The lattice parameter b, net spin moment per atom and lattice parameter c of 6 crystals of space group Pnnm that contain iridium were computed at the PBE level with VASP 6.6.1. The table below collects the results.

| crystal | b (Å) | net moment per atom (μB) | c (Å) |
|---|---|---|---|
| Mn2IrSi2 | 10.532 | 1.1 | 3.389 |
| Fe2IrB2 | 9.359 | 0.8 | 2.869 |
| Ag3Ir | 9.571 | 0.1 | 2.753 |
| Cr2IrB2 | 9.320 | 0.0 | 2.902 |
| V2IrB2 | 9.260 | 0.0 | 3.098 |
| VCrIrC2 | 8.963 | 0.0 | 2.752 |

Of all entries, the lattice parameter b of Mn2IrSi2 was largest (10.532 Å), and that of VCrIrC2 was smallest (8.963 Å). A larger lattice parameter b generally went together with a larger net spin moment per atom. Ag3Ir was an exception when compared with Fe2IrB2. Its lattice parameter b was larger, 9.571 Å against 9.359 Å, and yet its net spin moment per atom was smaller, 0.1 μB against 0.8 μB. Fe2IrB2 and Cr2IrB2 had nearly the same lattice parameter b (9.359 Å and 9.320 Å), but their net spin moment per atom differed clearly (0.8 μB against 0.0 μB).